For 12 crystals that contain cadmium we calculated the maximum zone-centre phonon frequency without LO shift, minimum optical phonon frequency and volume per atom with PET-OMat-S+D3(BJ) in UPET, and the table collects the results.

| crystal | max. phonon at Γ, no LO shift (cm⁻¹) | min. optical phonon at Γ (cm⁻¹) | volume per atom (Å³) |
|---|---|---|---|
| CdPbI4 (P3m1) | 137.3 | 16 | 38.4 |
| HgCdTe2 (P3m1) | 144.1 | 21 | 34.9 |
| ZnCdSe2 (P3m1) | 209.9 | 39 | 25.6 |
| CaCdBr4 (C2/m) | 219.8 | 45 | 30.6 |
| Cd2HgCl6 (C2/m) | 221.7 | 30 | 25.5 |
| CaCdCl4 (C2/m) | 253.2 | 51 | 26.3 |
| CdHgTeS (P3m1) | 257.5 | 13 | 30.0 |
| Ga2CdGeAs4 (I-42m) | 266.3 | 43 | 24.1 |
| MgCdCl4 (P2/m) | 300.4 | 66 | 23.7 |
| MgCdSeS (P3m1) | 339.3 | 47 | 25.5 |
| CdSiAs2 (I-42d) | 387.0 | 41 | 23.8 |
| Cs2Cd3P2Se (P6/mmm) | 416.9 | −100 | 54.3 |

The volume per atom spans from 23.7 Å³ for MgCdCl4 up to 54.3 Å³ for Cs2Cd3P2Se. The minimum optical phonon frequency and the volume per atom mostly pull in opposite directions here. Where the minimum optical phonon frequency is higher, the volume per atom is usually smaller. CaCdBr4 and Cd2HgCl6 go against the trend. CaCdBr4 has the higher minimum optical phonon frequency of the two (45 cm⁻¹ versus 30 cm⁻¹), but its volume per atom of 30.6 Å³ is larger than the 25.5 Å³ we get for Cd2HgCl6. There is a further exception when you compare CaCdCl4 with CdSiAs2. The minimum optical phonon frequency of CaCdCl4 is higher (51 cm⁻¹ versus 41 cm⁻¹). Its volume per atom is nevertheless larger, 26.3 Å³ against 23.8 Å³ for CdSiAs2.

If a frequency in this table comes out below zero, read it as an imaginary frequency. It shows that the structure would not stay in this form.